For 9 crystals of space group C222 that contain nitrogen, the lattice parameter a, density and formation energy were obtained from PBEsol calculations in Quantum ESPRESSO and are collected in the following table.

```
crystal        a (Å)  density (g/cm³)  formation energy (eV/atom)
Y2Sc5InN8      6.512             5.38                       −1.71
Y2Sc5GaN8      6.461             5.12                       −1.71
Ti8CN3         5.840             4.84                       −1.28
Zr4Ta4SiCN4    6.546            10.25                       −0.93
Li2Ta3NbIn2N8  6.172             9.76                       −0.72
Li2TaNb3In2N8  6.172             8.00                       −0.71
Cs3Zr3Cu2AuN6  5.419             6.00                       −0.55
Cs3Zr3CuAu2N6  5.496             6.52                       −0.46
Cr8CN3         5.491             6.94                       −0.37
```

The largest lattice parameter a in the table is found for Zr4Ta4SiCN4 (6.546 Å), and the smallest for Cs3Zr3Cu2AuN6 (5.419 Å). A higher formation energy is generally accompanied by a smaller lattice parameter a, although the trend is not strict. A deviation is observed for Zr4Ta4SiCN4 compared with Y2Sc5GaN8. Its formation energy is higher (−0.93 eV/atom against −1.71 eV/atom), but its lattice parameter a (6.546 Å) is larger than that of Y2Sc5GaN8 (6.461 Å). Averaged over the 3 crystals that contain tantalum, the lattice parameter a is 6.297 Å. For the rest of the table, the average is 5.870 Å.